Below are 9 crystals that contain iron. For each, the density, maximum zone-centre phonon frequency without LO shift and elastic constant C12 are given. The values come from MACE-MPA-0 calculations in MACE 0.3.16. The calculations describe each crystal but not its preparation. Some of these crystals are purely theoretical.

\begin{tabular}{lrrrr}
\hline
crystal & structure & density (g/cm³) & max. phonon at Γ, no LO shift (cm⁻¹) & C12 (GPa) \\
\hline
FeCoIr6 & P4/mmm & 19.0 & 210.94 & 223.95 \\
FeAuPt2 & P4/mmm & 17.3 & 170.10 & 169.37 \\
FeCoNiPt & P4/mmm & 12.1 & 238.53 & 164.61 \\
Fe3Au & Cu3Au type & 11.2 & 217.69 & 141.78 \\
FeNi6Pt & Fm-3m & 10.6 & 278.89 & 176.56 \\
FeCo2SnC & P4/mmm & 9.0 & 539.21 & 130.38 \\
Fe3Ni2 & R-3m & 8.1 & 238.32 & 142.52 \\
La3Al2FeO9 & P4/mmm & 6.5 & 654.68 & 120.15 \\
GaFe2Si & P-6m2 & 6.2 & 363.87 & 117.13 \\
\hline
\end{tabular}

Of all entries, FeCoIr6 has the highest elastic constant C12: 223.95 GPa. At the other end is GaFe2Si, with 117.13 GPa. In most cases a higher elastic constant C12 goes with a higher density. This is a tendency, not a law. Not every pair fits. For FeNi6Pt the elastic constant C12 is 176.56 GPa and the density is 10.6 g/cm³. For FeCoNiPt they are 164.61 GPa and 12.1 g/cm³. The density of FeNi6Pt is lower, although its elastic constant C12 is higher.